**Crystals that contain gallium: density, mean nearest-neighbour distance and band gap**

Using PBE in SIESTA 5.4.2, I worked out the density, mean nearest-neighbour distance and band gap for 9 crystals that contain gallium, and these calculated values make up the table below.

| crystal | density (g/cm³) | mean nearest-neighbour distance (Å) | band gap (eV) |
|---|---|---|---|
| HfGa2 (P6/mmm) | 9.978 | 2.648 | 0.00 |
| GaBSb2 (R3m) | 5.511 | 2.418 | 0.00 |
| Mg3GaC (Pm-3m) | 2.935 | 2.404 | 0.00 |
| Ga3P2N (Cc) | 4.469 | 2.137 | 0.83 |
| Mn2GaB2 (Cmmm) | 7.159 | 2.021 | 0.00 |
| ScGaO3 (R-3) | 4.884 | 1.995 | 4.19 |
| Sc3AlGa2N6 (Cm) | 4.119 | 1.989 | 2.76 |
| AlGa5In2N8 (Cm) | 5.834 | 1.979 | 1.03 |
| ScAl2GaO6 (Cm) | 3.994 | 1.837 | 3.43 |

The data suggest that the band gap tends to decrease as the mean nearest-neighbour distance increases, even if not every crystal follows this. One exception concerns ScGaO3 and AlGa5In2N8. The mean nearest-neighbour distance is larger for ScGaO3 (1.995 Å) than for AlGa5In2N8 (1.979 Å), while the band gap of ScGaO3, at 4.19 eV, is larger than that of AlGa5In2N8, at 1.03 eV.

Measured band gaps are usually larger than those calculated with PBE.